**Table of minimum optical phonon frequency, formation energy, volume per atom and maximum zone-centre phonon frequency without LO shift for crystals of four elements**

Each row gives minimum optical phonon frequency, formation energy, volume per atom and maximum zone-centre phonon frequency without LO shift for one of 13 crystals of four elements. The numbers were calculated with SevenNet-l3i5, using SevenNet 0.13.0.

| crystal | min. optical phonon at Γ (cm⁻¹) | formation energy (eV/atom) | volume per atom (Å³) | max. phonon at Γ, no LO shift (cm⁻¹) |
|---|---|---|---|---|
| NbBiN2Cl2 (Cmmm) | −253.8 | −0.415 | 19.19 | 741.25 |
| In2Pt10SeC (Pmmm) | −248.8 | 0.013 | 16.18 | 264.55 |
| CsLiTa2O6 (P4/mmm) | −218.0 | −2.456 | 13.29 | 797.64 |
| InGeSbS4 (I-4m2) | −191.5 | −0.252 | 23.08 | 258.88 |
| Li2NbVS6 (R-3) | −167.9 | −0.805 | 17.84 | 404.10 |
| SrCaSn2O6 (I-42m) | −143.2 | −2.192 | 13.37 | 717.05 |
| GeSb2Te2Se2 (I-4m2) | −102.1 | −0.102 | 28.73 | 148.67 |
| Na6TaNbO16 (C2) | −44.3 | −1.326 | 13.53 | 935.37 |
| BaSrHf2O6 (I-42m) | −40.6 | −3.377 | 14.40 | 790.41 |
| Zn4PbTe2Se3 (R3m) | 12.5 | −0.537 | 28.46 | 197.00 |
| Li3NbTe3S (R3m) | 34.0 | −0.801 | 32.68 | 444.04 |
| Al2TeSeS (Cc) | 41.1 | −0.811 | 28.34 | 426.56 |
| Zn2GaAgS4 (Pmn2_1) | 44.2 | −0.654 | 21.19 | 336.85 |

The maximum zone-centre phonon frequency without LO shift and the formation energy tend to move in opposite directions. NbBiN2Cl2 breaks the pattern when set beside Li2NbVS6. Its maximum zone-centre phonon frequency without LO shift is higher (741.25 cm⁻¹ against 404.10 cm⁻¹). Its formation energy, however, is higher (−0.415 eV/atom against −0.805 eV/atom). In2Pt10SeC has the highest formation energy here (0.013 eV/atom). BaSrHf2O6 has the lowest (−3.377 eV/atom).

Negative values in the phonon table stand for imaginary frequencies. An imaginary frequency means the structure is not stable in this form.